## Minimum direct gaps for a set of crystals of space group I-4m2

The minimum direct gaps given here for 12 crystals of space group I-4m2 are calculated values (r2SCAN, GPAW). Unlike the other columns, the mean atomic mass was derived from the formula.

| crystal | mean atomic mass (u) | minimum direct gap (eV) |
|---|---|---|
| KInF4 | 38 | 4.9 |
| AlGa2P3 | 43 | 2.1 |
| MgZn2O3 | 34 | 2.0 |
| ScTaSiGeO8 | 38 | 4.6 |
| AlIn2P3 | 58 | 1.8 |
| AlIn2Sb2As | 96 | 0.5 |
| Si2Sn | 58 | 0.5 |
| Zn2CdO3 | 49 | 0.5 |
| Ti3NiPt2Ge3 | 90 | 0.9 |
| Cd3Te2Se | 112 | 1.0 |
| YTaO4 | 56 | 3.6 |
| ZnCd2S3 | 64 | 1.7 |

The mean atomic mass tends to decrease as the minimum direct gap increases: crystals whose minimum direct gap is larger mostly have a lower mean atomic mass. ZnCd2S3 and Zn2CdO3 do not follow this trend. ZnCd2S3 has the larger minimum direct gap (1.7 eV against 0.5 eV), but its mean atomic mass is higher (64 u against 49 u). Cd3Te2Se and Si2Sn also depart from the trend. Cd3Te2Se has the larger minimum direct gap (1.0 eV against 0.5 eV) but the higher mean atomic mass (112 u against 58 u).